**Defect formation energy and outward shift of the neighbours for a set of point defects in crystals that contain molybdenum**

For each of 12 point defects in crystals that contain molybdenum, the table lists the defect formation energy and outward shift of the neighbours. These are computed values, obtained with PBEsol as implemented in VASP.

| crystal | crystal structure | defect | defect formation energy (eV) | mean outward shift of neighbours (Å) |
|---|---|---|---|---|
| Ta2Mo2CN3 | P3m1 | Ta-on-Mo antisite (next to 3 C and 3 N), cell of 32 atoms | -0.74 | 0.01 |
| Hf2NbMoN4 | P-6m2 | N vacancy (next to 3 Hf and 3 Nb), cell of 31 atoms | 3.35 | 0.00 |
| TaNb2Al12Mo | Pmmm | Al vacancy (site 6 of 6), cell of 31 atoms | 2.19 | -0.06 |
| Pt2Mo | Immm | Mo vacancy, cell of 26 atoms | 1.72 | 0.00 |
| MoAsP | Cm | Mo-on-As antisite (6-fold site), cell of 36 atoms | 2.04 | 0.00 |
| Ti3Al8Mo | Imm2 | Al vacancy (site 6 of 8), cell of 23 atoms | 1.83 | -0.01 |
| Ru6WMo | P-6m2 | Mo-on-Ru antisite (site 2 of 2), cell of 24 atoms | 0.47 | 0.02 |
| ZrMoN2 | P-6m2 | Zr-on-Mo antisite, cell of 36 atoms | -2.70 | 0.07 |
| PtIrMo6 | Pm-3 | Mo vacancy, cell of 31 atoms | 2.41 | -0.05 |
| TaW6Mo | R-3m | Mo vacancy, cell of 31 atoms | 4.17 | -0.03 |
| MnAl2Mo3 | P4mm | Mo vacancy (next to 5 Al, 1 Mn and 8 Mo), cell of 23 atoms | 2.14 | -0.03 |
| TaMoN2 | P3m1 | N vacancy (site 3 of 4), cell of 31 atoms | 1.99 | 0.00 |

If one sorts the crystals by defect formation energy, the outward shift of the neighbours mostly moves the other way: a higher defect formation energy tends to come with a smaller outward shift of the neighbours. One exception is the N vacancy in Hf2NbMoN4. Its defect formation energy is higher than that of the Mo vacancy in MnAl2Mo3 (3.35 eV against 2.14 eV), and still its outward shift of the neighbours, at 0.00 Å, is larger than that of the Mo vacancy in MnAl2Mo3, at -0.03 Å. If we separate the 4 crystals that contain nitrogen from the rest, their mean outward shift of the neighbours is 0.02 Å, against -0.02 Å for the rest.